## Table of formation energy and maximum zone-centre phonon frequency without LO shift for crystals of space group C2/m

For 12 crystals of space group C2/m, the formation energy and maximum zone-centre phonon frequency without LO shift were calculated with PBEsol in the unnamed plane-wave code and collected in the table below.

| crystal | formation energy (eV/atom) | max. phonon at Γ, no LO shift (cm⁻¹) |
|---|---|---|
| Ba2Sn3O8 | -2.15 | 593.6 |
| Sc6AlN7 | -1.92 | 666.9 |
| Al3Sn | 0.12 | 308.1 |
| TiMo6 | -0.09 | 275.1 |
| TaW2Si6 | -0.47 | 418.8 |
| ZrW3N4 | -0.49 | 645.8 |
| SnSiO4 | -2.05 | 1141.2 |
| SiGeSn | 0.07 | 421.4 |
| MgZn4O5 | -1.64 | 505.8 |
| TiMo2SnS8 | -0.74 | 384.1 |
| ThTi2O6 | -3.41 | 750.9 |
| Al5Ag | -0.01 | 301.9 |

Where the maximum zone-centre phonon frequency without LO shift was higher, the formation energy was mostly lower. Not every pair followed it. Sc6AlN7 had a higher maximum zone-centre phonon frequency without LO shift than Ba2Sn3O8 (666.9 cm⁻¹ against 593.6 cm⁻¹), but a formation energy of -1.92 eV/atom, which was higher than the -2.15 eV/atom of Ba2Sn3O8. The highest formation energy in the table belonged to Al3Sn (0.12 eV/atom), the lowest to ThTi2O6 (-3.41 eV/atom).